**Films that contain tin and their calculated ionisation energy and electron affinity**

Calculations with VASP at the r2SCAN level supply the ionisation energy and electron affinity of the 13 films that contain tin assembled in the table. Structural relaxation preceded the calculations and was performed with PBEsol.

```
crystal            crystal structure                     film  ionisation energy (eV)  electron affinity (eV)
BaSnS2(010)                   P2_1/c                   12.0 Å                    3.84                   1.759
SnF2(001)                   P4_12_12                   10.2 Å                    5.69                   2.475
SnPb2S3(001)                    Immm                   12.4 Å                    3.94                   3.150
SiGe2Sn(11-20)                   R3m          8.2 Å, H-capped                    4.68                   3.350
Mg2Sn(110)              antifluorite                   14.3 Å                    3.86                   3.460
PbSnS2(110)                   P4/mmm                   14.6 Å                    3.56                   3.473
Sn2SeS(11-20)                   R-3m                    8.3 Å                    4.67                   3.717
SnPbTeSe(11-20)                  R3m                    8.7 Å                    4.70                   3.733
Si2Sn(010)                      Imm2         12.3 Å, H-capped                    4.60                   3.804
Be5Sn5Sb6As4(110)                  –  11 Å, As at the surface                    4.83                   4.659
Cs2SnI6(111)                   Fm-3m                   20.0 Å                    5.84                   5.388
SnO2(0001)                    P3_121                   10.4 Å                    7.68                   5.419
Sn3N4(0001)                   P6_3/m                    8.6 Å                    5.95                   5.603
```

Taken together, the entries show the electron affinity growing with the ionisation energy in most cases, so that a higher ionisation energy mostly goes with a larger electron affinity. One pair that goes against it is SnF2(001) and Si2Sn(010). Although SnF2(001) has the higher ionisation energy, 5.69 eV compared with 4.60 eV, its electron affinity of 2.475 eV is smaller than the 3.804 eV of Si2Sn(010).

A further exception is found in SnPb2S3(001) and PbSnS2(110): SnPb2S3(001) has the higher ionisation energy (3.94 eV against 3.56 eV), yet its electron affinity of 3.150 eV is smaller than the 3.473 eV of PbSnS2(110). With almost matching ionisation energies of 3.84 eV and 3.86 eV, BaSnS2(010) and Mg2Sn(110) nonetheless differ distinctly in electron affinity (1.759 eV versus 3.460 eV).